### Computed formation energy and minimum optical phonon frequency of crystals that contain carbon

The following formation energy and minimum optical phonon frequency values were obtained from UPET calculations with PET-OMAD-S. The set comprised 11 crystals that contain carbon. Unlike the other columns, the mean atomic mass came directly from the composition.

| crystal | structure | formation energy (eV/atom) | min. optical phonon at Γ (cm⁻¹) | mean atomic mass (u) |
|---|---|---|---|---|
| SrP2C | R-3m | -0.0075 | 95 | 40.39 |
| Sn3C5 | P-43m | 1.0555 | 158 | 52.02 |
| Ru2Mo2CN3 | P3m1 | 0.0962 | -122 | 56.01 |
| MgVOs2C4 | P4mm | 0.6721 | -182 | 62.97 |
| GePb5C4 | P3m1 | 1.3077 | 22 | 115.67 |
| Hf8C3N3 | C2/m | -1.3021 | 86 | 107.57 |
| HfSi4CN8 | Pm | -0.7726 | -339 | 29.64 |
| La2H2C | I-4m2 | -0.0500 | -197 | 58.37 |
| NbAl2Si5C4 | P3m1 | 0.2258 | -27 | 27.94 |
| HfTi2MoC4 | C2/m | -0.7367 | 146 | 52.28 |
| Hf3Ti3C4 | P3m1 | -0.7442 | -36 | 72.71 |

The formation energy did not follow the minimum optical phonon frequency in any evident way. The upper end of the minimum optical phonon frequency range was 158 cm⁻¹, for Sn3C5. The lower end was -339 cm⁻¹, for HfSi4CN8.

The phonon frequencies were tabulated with imaginary values listed as negative numbers. Where a negative frequency appeared, the structure was judged not to be stable in this form.